Listed below are 6 molybdenum vacancies in crystals that contain sulfur together with their defect formation energy, gap between filled and empty levels and outward shift of the neighbours. Each value comes from a calculation with PBE+D3(BJ) in the unnamed code.

\begin{tabular}{lrrrrr}
\hline
crystal & crystal structure & defect & defect formation energy (eV) & gap between filled and empty levels (eV) & mean outward shift of neighbours (Å) \\
\hline
WMo3Se3S5 & Pm & Mo vacancy (next to 4 S and 2 Se), cell of 23 atoms & 5.82 & 0.061 & 0.01 \\
MoSeS & Cm & Mo vacancy (next to 2 S and 4 Se), cell of 23 atoms & 5.36 & 0.017 & -0.01 \\
WMoSe2S2 & P3m1 & Mo vacancy (next to 6 Se), cell of 35 atoms & 5.30 & 0.000 & -0.10 \\
WMo3Se6S2 & Cm & Mo vacancy (site 3 of 3), cell of 23 atoms & 5.14 & 0.025 & -0.01 \\
W2Mo2Se7S & Cm & Mo vacancy (site 1 of 2), cell of 23 atoms & 5.07 & 0.000 & -0.01 \\
Mo4Te3S5 & P3m1 & Mo vacancy (site 1 of 4), cell of 35 atoms & 4.02 & 0.000 & -0.04 \\
\hline
\end{tabular}

The gap between filled and empty levels and the outward shift of the neighbours mostly move in the same direction. A crystal with a larger gap between filled and empty levels usually also has a larger outward shift of the neighbours. Of the crystals in the table, the Mo vacancy in WMo3Se3S5 has the largest outward shift of the neighbours, at 0.01 Å, and the Mo vacancy in WMoSe2S2 has the smallest, at -0.10 Å. Each defect is neutral, and the pure elements serve as the source and sink for the atoms exchanged.